**Formation energy and mean nearest-neighbour distance of crystals that contain zirconium: calculated values**

This table holds calculated formation energy and mean nearest-neighbour distance for 10 crystals that contain zirconium. The calculations used PET-OMat-S and were run in UPET.

```
crystal      structure  formation energy (eV/atom)  mean nearest-neighbour distance (Å)
ZrTiN2              C2                     −1.7481                                 2.16
ZrS             P4/nmm                     −1.4777                                 2.62
ZrHfWN3           Imm2                     −1.1975                                 2.20
Zr3ZnN            Cmcm                     −0.9384                                 2.38
ZrTiPb2S6         Amm2                     −0.9370                                 2.43
ZrNb3B8         P6/mmm                     −0.7742                                 2.02
Zr4Ni3PdSn4      P-43m                     −0.7019                                 2.68
Zr3HfSi4Ge4       C222                     −0.5214                                 2.70
ZrTa2W2C5         Imm2                     −0.3553                                 2.21
ZrVCr4C4          C2/m                     −0.2124                                 2.00
```

Knowing the mean nearest-neighbour distance of a crystal in this set says little about its formation energy. Although ZrHfWN3 and ZrTa2W2C5 match closely in mean nearest-neighbour distance (2.20 Å against 2.21 Å), their formation energy is clearly different (−1.1975 eV/atom against −0.3553 eV/atom).